For 7 crystals of space group C2/m that contain bromine, we calculated density and volume per atom with rev-vdW-DF2 in Quantum ESPRESSO. The results are in the table. The column with mean atomic mass needs no calculation. The formula fixes it.

```
crystal     mean atomic mass (u)  density (g/cm³)  volume per atom (Å³)
SnPbBr4                    107.6            5.105                  35.0
TeBr                       103.8            5.192                  33.2
CdSnBr4                     91.8            4.811                  31.7
InBr3                       88.6            4.656                  31.6
NbBr4                       82.5            4.737                  28.9
GaInBr2Cl2                  69.2            4.245                  27.1
CuBr2                       74.5            5.010                  24.7
```

The mean atomic mass and the density mostly go together: a higher mean atomic mass usually means a higher density. InBr3 is an exception. Its mean atomic mass is higher than that of CuBr2 (88.6 u against 74.5 u), but its density is lower (4.656 g/cm³ against 5.010 g/cm³). For InBr3, the volume per atom is 31.6 Å³. For CuBr2, it is 24.7 Å³. Because density is mean atomic mass divided by volume per atom, this extra room makes InBr3 the less dense one despite its heavier atoms.